Calculated formation energy, density and band gap of crystals of space group I-4 that contain oxygen

For 13 crystals of space group I-4 that contain oxygen, VASP calculations at the r2SCAN level give the formation energy, density and band gap shown below.

| crystal | formation energy (eV/atom) | density (g/cm³) | band gap (eV) |
|---|---|---|---|
| LiSiBO4 | -2.81 | 2.77 | 7.431 |
| ZrHfSiGeO8 | -3.15 | 6.85 | 4.875 |
| Zr2SiGeO8 | -3.11 | 5.57 | 4.624 |
| YHf2TaO8 | -3.69 | 9.08 | 4.333 |
| Sr2WTeO8 | -2.43 | 5.75 | 3.744 |
| GeSnO4 | -1.61 | 3.75 | 3.428 |
| HfSiGeSnO8 | -2.59 | 7.28 | 3.425 |
| HfZn4SiO8 | -2.33 | 5.69 | 3.017 |
| AgSiBO4 | -2.25 | 4.45 | 3.015 |
| LuV2BiO8 | -2.70 | 7.04 | 2.629 |
| AgGeBO4 | -1.72 | 5.06 | 2.167 |
| AgSnBO4 | -1.61 | 5.34 | 1.082 |
| AgPbBO4 | -1.29 | 6.62 | 0.000 |

- The formation energy is highest for AgPbBO4, at -1.29 eV/atom, and lowest for YHf2TaO8, at -3.69 eV/atom.
- By and large, the crystals with the larger band gap are those with the lower formation energy.
- Against this tendency, the band gap of GeSnO4 exceeds that of LuV2BiO8 (3.428 eV against 2.629 eV), while its formation energy is higher: -1.61 eV/atom against -2.70 eV/atom.
- Replacing one element by its heavier group neighbours raises the formation energy each time: AgSiBO4 -2.25 eV/atom, AgGeBO4 -1.72 eV/atom, AgSnBO4 -1.61 eV/atom, AgPbBO4 -1.29 eV/atom.